**Calculated lattice parameter a and transverse speed of sound of crystals of the CsCl type**

For 11 crystals of the CsCl type, the lattice parameter a and transverse speed of sound were calculated with optB88-vdW using VASP 6.6.1, and the results are given below.

| crystal | a (Å) | transverse speed of sound (km/s) |
|---|---|---|
| AlRh | 3.001 | 3.294 |
| ScCd | 3.519 | 2.360 |
| TaMo | 3.228 | 2.458 |
| AlNi | 2.888 | 3.388 |
| ScCu | 3.241 | 2.727 |
| FeRh | 3.000 | 2.733 |
| MnRh | 3.024 | 2.911 |
| MgAg | 3.312 | 2.164 |
| NbMo | 3.226 | 2.939 |
| MgAu | 3.291 | 1.735 |
| AlCo | 2.844 | 4.149 |

In this table, the transverse speed of sound tends to fall as the lattice parameter a rises. Compare ScCd and MgAu: the lattice parameter a is 3.519 Å for ScCd and 3.291 Å for MgAu, yet the transverse speed of sound of ScCd, 2.360 km/s, is higher than that of MgAu, 1.735 km/s. Another counterexample is found in NbMo and FeRh. With 3.226 Å, NbMo has a larger lattice parameter a than FeRh with 3.000 Å, while its transverse speed of sound (2.939 km/s) is higher than that of FeRh (2.733 km/s). Of all entries, AlCo has the highest transverse speed of sound, 4.149 km/s, and MgAu the lowest, 1.735 km/s. The 3 crystals that contain aluminium have a mean transverse speed of sound of 3.610 km/s, the others a mean of 2.503 km/s.